Point defects in crystals that contain tin: distance to the site's neighbours, maximum gap near the Fermi level and change in volume per atom

Below, the table shows the distance to the site's neighbours, maximum gap near the Fermi level and change in volume per atom of 10 point defects in crystals that contain tin, as we calculate them with PBE+D3(BJ) in GPAW 26.7.0.

| crystal | crystal structure | defect | mean distance to neighbours (Å) | max. gap near the Fermi level (eV) | change in volume (%) |
|---|---|---|---|---|---|
| TiSnF8 | Cmmm | Pb-doped, cell of 40 atoms | 2.0813 | 2.95 | 4.25 |
| ZnSnSe2 | R3m | 25% Al | 2.3878 | 0.51 | −0.49 |
| HfSnS4 | P-3m1 | 25% Al | 2.4538 | 0.68 | −2.83 |
| Zr2Sn2SeS7 | P3m1 | Ga-doped, cell of 36 atoms | 2.4912 | 0.38 | −2.75 |
| Sn4Se5S3 | Cm | P-doped, cell of 24 atoms | 2.6042 | 0.28 | −2.82 |
| PtSnS4 | P2/m | Te-doped, cell of 24 atoms | 2.7955 | 0.50 | 2.72 |
| HfSnSe3S | P3m1 | 8.33% Br | 2.7992 | 0.37 | −0.09 |
| Sn2SeS3 | P3m1 | Br-doped, cell of 24 atoms | 2.8668 | 0.51 | 2.04 |
| HfSnSe4 | P-3m1 | I-doped, cell of 24 atoms | 2.9553 | 0.36 | 1.43 |
| SnS2 | CdI2 type | Bi-doped, cell of 27 atoms | 3.0001 | 0.34 | 2.49 |

Crystals with a larger maximum gap near the Fermi level tend to have a smaller distance to the site's neighbours. Br-doped Sn2SeS3 does not follow this trend. Its maximum gap near the Fermi level is larger than that of P-doped Sn4Se5S3 (0.51 eV against 0.28 eV), but its distance to the site's neighbours is larger (2.8668 Å against 2.6042 Å). The largest maximum gap near the Fermi level we find is that of Pb-doped TiSnF8, 2.95 eV, and the smallest maximum gap near the Fermi level is that of P-doped Sn4Se5S3, 0.28 eV. For the maximum gap near the Fermi level, we find a mean of 0.44 eV among the 7 crystals that contain sulfur and a mean of 1.27 eV among the others.